Crystals that contain vanadium: volume per atom and density of states near the Fermi level

This exercise uses 8 crystals that contain vanadium. Their volume per atom and density of states near the Fermi level come from calculations with PW91 in Quantum ESPRESSO.

| crystal | structure | volume per atom (Å³) | DOS within 0.2 eV of the Fermi level (states/eV per atom) |
|---|---|---|---|
| Ta2VC3 | Immm | 10.6 | 0.445 |
| V3Si | Pm-3n | 13.0 | 1.525 |
| Ti3VSi4 | Pmmm | 14.3 | 0.644 |
| VAl3 | I4/mmm | 14.7 | 0.205 |
| TaVMo | P3m1 | 15.8 | 1.079 |
| ZrVC2 | P4/mmm | 11.1 | 0.496 |
| TiVSi2 | Pmmm | 13.8 | 0.724 |
| VSi2 | I4/mmm | 12.9 | 0.416 |

Is the volume per atom related to the density of states near the Fermi level here? The table shows no clear link. The volume per atom ranges from 10.6 Å³ for Ta2VC3 to 15.8 Å³ for TaVMo.